## Crystals of space group R3m that contain sulfur: calculated elastic constant C13, Young's modulus and mean nearest-neighbour distance

The elastic constant C13, Young's modulus and mean nearest-neighbour distance of 14 crystals of space group R3m that contain sulfur are tabulated below. I obtained them from calculations with MACE-MPA-0, carried out in MACE.

| crystal | C13 (GPa) | Young's modulus (GPa) | mean nearest-neighbour distance (Å) |
|---|---|---|---|
| ZnS | 38.14 | 80.46 | 2.36 |
| MgCd4S5 | 35.03 | 40.56 | 2.54 |
| Mg4HgSe2S3 | 33.75 | 41.97 | 2.52 |
| Ge4SeS7 | 33.78 | 78.68 | 2.44 |
| MgHgS2 | 34.86 | 45.47 | 2.50 |
| Zn5TeSeS3 | 33.82 | 63.83 | 2.40 |
| NbVCS | 95.70 | 171.79 | 2.23 |
| LuTlSeS | 21.24 | 63.84 | 2.87 |
| MgAlGa3CdS8 | 46.52 | 75.05 | 2.45 |
| ZnBe3Te2S2 | 34.36 | 86.77 | 2.31 |
| LiInS2 | 16.86 | 27.06 | 2.49 |
| Cd7Se2S5 | 32.49 | 37.60 | 2.60 |
| Sn4Se3S5 | 14.81 | 55.41 | 2.64 |
| Hf4TeS7 | 22.07 | 57.62 | 2.58 |

Of all entries, LuTlSeS shows the largest mean nearest-neighbour distance (2.87 Å), while NbVCS shows the smallest mean nearest-neighbour distance (2.23 Å). In general, a higher elastic constant C13 goes with a smaller mean nearest-neighbour distance in this set, with some exceptions. Not every crystal fits. Compared with Ge4SeS7, MgCd4S5 has a higher elastic constant C13 (35.03 GPa versus 33.78 GPa) but a larger mean nearest-neighbour distance (2.54 Å versus 2.44 Å). The same happens with MgAlGa3CdS8 and ZnBe3Te2S2. Although MgAlGa3CdS8 has the higher elastic constant C13 (46.52 GPa versus 34.36 GPa), its mean nearest-neighbour distance is larger: 2.45 Å against 2.31 Å for ZnBe3Te2S2.

Whether all of these crystals can actually be made is not something these calculations show. Some of them exist only on paper.